Calculated ionisation energy, electron affinity and band gap of films that contain rubidium

The ionisation energy, electron affinity and band gap in this table belong to 13 films that contain rubidium and result from calculations with HSE06 in VASP. A separate PBEsol relaxation fixed the crystal structures before this step.

| crystal | crystal structure | film | ionisation energy (eV) | electron affinity (eV) | band gap (eV) |
|---|---|---|---|---|---|
| CsRb3CuIrC4(11-20) | P3m1 | 10.9 Å | 2.2 | 1.17 | 1.0 |
| Rb2CaH3F(001) | – | 15 Å, F at the surface | 4.4 | 0.71 | 3.7 |
| RbLiSe(100) | P4/nmm | 20.5 Å | 4.5 | 1.54 | 3.0 |
| RbAuS(100) | Cmcm | 16.5 Å | 4.8 | 1.99 | 2.9 |
| RbLaS2(11-20) | R-3m | 8.5 Å | 4.9 | 1.44 | 3.5 |
| Rb3Tl2AuS3(100) | – | 10 Å, Tl at the surface | 5.0 | 4.27 | 0.8 |
| RbI(110) | CsCl type | 12.3 Å | 5.6 | 1.44 | 4.2 |
| RbBr(110) | CsCl type | 17.3 Å | 5.8 | 1.19 | 4.7 |
| Rb2KI3(001) | – | 10 Å, Rb at the surface | 6.2 | 1.21 | 4.9 |
| Cs2RbBr3(001) | – | 10 Å, Cs at the surface | 6.3 | 0.99 | 5.3 |
| RbK2Br3(001) | – | 10 Å, K at the surface | 6.9 | 1.49 | 5.4 |
| RbTcO4(001) | I4_1/a | 13.1 Å | 8.6 | 3.75 | 4.9 |
| CsRbSnF6(11-20) | P3m1 | 9.3 Å | 9.8 | 2.49 | 7.3 |

As the ionisation energy rises, the band gap tends to rise too. Compare Rb3Tl2AuS3(100) and Rb2CaH3F(001): the ionisation energy is 5.0 eV for Rb3Tl2AuS3(100) and 4.4 eV for Rb2CaH3F(001), while the band gap is 0.8 eV and 3.7 eV. So Rb3Tl2AuS3(100) has the higher ionisation energy but a smaller band gap.

If you average the band gap over the 3 crystals that contain sulfur, you get 2.4 eV. For the remaining crystals you get 4.4 eV. The band gap ranges from 0.8 eV for Rb3Tl2AuS3(100) up to 7.3 eV for CsRbSnF6(11-20).